# Table of density of states near the Fermi level, maximum zone-centre phonon frequency without LO shift, bulk modulus and shear modulus for crystals of three elements

Each row gives density of states near the Fermi level, maximum zone-centre phonon frequency without LO shift, bulk modulus and shear modulus for one of 13 crystals of three elements. The numbers were calculated with PBEsol, using VASP.

| crystal | structure | DOS within 0.2 eV of the Fermi level (states/eV per atom) | max. phonon at Γ, no LO shift (cm⁻¹) | bulk modulus (GPa) | shear modulus (GPa) |
|---|---|---|---|---|---|
| NiPtRu2 | P3m1 | 1.30 | 286.89 | 294 | 113.76 |
| NbCo6W | P-6m2 | 0.97 | 312.15 | 290 | 144.53 |
| LiFePt2 | P4/mmm | 0.76 | 437.80 | 177 | 61.79 |
| Zr2RuC | P6_3/mmc | 0.68 | 534.67 | 189 | 82.20 |
| InNi3Bi | P-6m2 | 0.62 | 253.48 | 128 | 44.04 |
| YZnPb | half-Heusler | 0.61 | 175.03 | 58 | 16.37 |
| NiPdBi2 | P-3m1 | 0.58 | 204.21 | 106 | 34.50 |
| AlNiCu2 | P2/m | 0.44 | 334.37 | 164 | 48.85 |
| CoAuSb4 | P2/m | 0.42 | 268.23 | 97 | 42.73 |
| ZnAgPt2 | Pmmm | 0.35 | 203.36 | 195 | 49.91 |
| Li2InPb | Heusler | 0.33 | 277.82 | 37 | 17.06 |
| AgWO3 | cubic perovskite | 0.22 | 640.42 | 241 | 59.23 |
| InAgSe2 | P3m1 | 0.18 | 215.46 | 51 | 9.92 |

In this table, density of states near the Fermi level and shear modulus tend to rise together. YZnPb and AgWO3 go against this tendency. YZnPb has the higher density of states near the Fermi level (0.61 states/eV per atom against 0.22 states/eV per atom), but its shear modulus is lower (16.37 GPa against 59.23 GPa). The 3 crystals that contain silver have a mean density of states near the Fermi level of 0.25 states/eV per atom. The others average 0.67 states/eV per atom.